Density of states near the Fermi level, maximum atomic spin moment, surface energy and mean nearest-neighbour distance of films that contain tellurium, calculated values

The following table gives density of states near the Fermi level, maximum atomic spin moment, surface energy and mean nearest-neighbour distance for 6 films that contain tellurium. The values were obtained from PBEsol calculations performed with the unnamed code.

```json
[
  {"crystal": "Cr3Te4(110)", "crystal structure": "C2/m", "film": "7.5 Å", "DOS within 0.2 eV of the Fermi level (states/eV per atom)": 0.378, "max. spin moment of an atom (μB)": 3.229, "surface energy (J/m²)": 0.64, "mean nearest-neighbour distance (Å)": 2.6322},
  {"crystal": "Mn2TeSe(11-20)", "crystal structure": "R3m", "film": "8.5 Å", "DOS within 0.2 eV of the Fermi level (states/eV per atom)": 0.489, "max. spin moment of an atom (μB)": 4.187, "surface energy (J/m²)": 0.39, "mean nearest-neighbour distance (Å)": 2.5198},
  {"crystal": "Cr2Te3(11-20)", "crystal structure": "R-3", "film": "10.2 Å", "DOS within 0.2 eV of the Fermi level (states/eV per atom)": 0.485, "max. spin moment of an atom (μB)": 3.074, "surface energy (J/m²)": 0.69, "mean nearest-neighbour distance (Å)": 2.6317},
  {"crystal": "CrIn2TeO8(010)", "crystal structure": "Cmmm", "film": "3.4 Å", "DOS within 0.2 eV of the Fermi level (states/eV per atom)": 0.347, "max. spin moment of an atom (μB)": 1.783, "surface energy (J/m²)": 0.78, "mean nearest-neighbour distance (Å)": 1.9757},
  {"crystal": "FeCoTe2(100)", "crystal structure": "Imm2", "film": "9.8 Å", "DOS within 0.2 eV of the Fermi level (states/eV per atom)": 0.857, "max. spin moment of an atom (μB)": 1.890, "surface energy (J/m²)": 0.82, "mean nearest-neighbour distance (Å)": 2.4540},
  {"crystal": "MnCoTeC(100)", "crystal structure": "Pmn2_1", "film": "4.4 Å", "DOS within 0.2 eV of the Fermi level (states/eV per atom)": 0.830, "max. spin moment of an atom (μB)": 1.950, "surface energy (J/m²)": 1.50, "mean nearest-neighbour distance (Å)": 1.9866}
]
```

The table shows a tendency for mean nearest-neighbour distance and maximum atomic spin moment to increase together: where the mean nearest-neighbour distance is larger, the maximum atomic spin moment is mostly larger. Cr3Te4(110) and Mn2TeSe(11-20) run against this tendency. The mean nearest-neighbour distance of Cr3Te4(110) is larger (2.6322 Å against 2.5198 Å), yet its maximum atomic spin moment is smaller (3.229 μB against 4.187 μB). The largest maximum atomic spin moment in the table belongs to Mn2TeSe(11-20) (4.187 μB). The smallest belongs to CrIn2TeO8(010) (1.783 μB).